Crystals of three elements and their calculated effective electron mass and effective hole mass

I used VASP with TPSS to calculate the effective electron mass and effective hole mass of 20 crystals of three elements, and the table lists the results. All structures had first been relaxed using PBE. The column of mean atomic masses is derived from the formulas alone.

| crystal | structure | mean atomic mass (u) | electron mass (mₑ) | hole mass (mₑ) |
|---|---|---|---|---|
| SiSnSe4 | P2 | 77 | 1.279 | 1.051 |
| In2TeSe | Pmn2_1 | 109 | 0.196 | 0.558 |
| Zr3Si3N8 | R3 | 34 | 0.945 | 1.971 |
| ZrHf3S8 | P-4m2 | 74 | 0.491 | 0.400 |
| Zn2TeSe | P3m1 | 84 | 0.100 | 0.234 |
| Zr3HfO8 | P1 | 48 | 1.844 | 1.892 |
| ZrHf3O8 | P1 | 63 | 1.924 | 1.868 |
| Ta3SbO10 | Pm | 59 | 0.958 | 2.342 |
| Si14GeSn | P-4m2 | 37 | 0.265 | 0.219 |
| Si2P2O | Cmc2_1 | 27 | 0.461 | 0.853 |
| CdPbSe2 | P3m1 | 119 | 0.377 | 0.658 |
| SiGe5N8 | R-3m | 36 | 0.306 | 0.756 |
| Al5As2P3 | R3m | 38 | 0.325 | 0.366 |
| TaSbO5 | Amm2 | 55 | 0.463 | 1.998 |
| Cd3Te2Se | P3m1 | 112 | 0.064 | 0.162 |
| ScAl3O6 | P-3m1 | 22 | 0.396 | 0.798 |
| GeSnC14 | P-4m2 | 22 | 0.406 | 0.369 |
| BiSbO4 | Cmmm | 66 | 0.365 | 0.695 |
| Mg4ZrN4 | P-43m | 27 | 0.370 | 1.226 |
| NbBiO4 | Cmmm | 61 | 0.563 | 0.365 |

At 1.924 mₑ, the effective electron mass of ZrHf3O8 is the largest in the set. The smallest effective electron mass belongs to Cd3Te2Se, with 0.064 mₑ. As a tendency, the effective hole mass and the effective electron mass rise together: the crystals whose effective hole mass is larger are mostly those whose effective electron mass is larger. SiGe5N8 does not fit this tendency: its effective hole mass is larger than that of NbBiO4 (0.756 mₑ against 0.365 mₑ), yet its effective electron mass is smaller (0.306 mₑ against 0.563 mₑ). Of the crystals in the table, 3 contain hafnium. Their mean effective electron mass is 1.420 mₑ, compared with 0.461 mₑ for the remaining ones.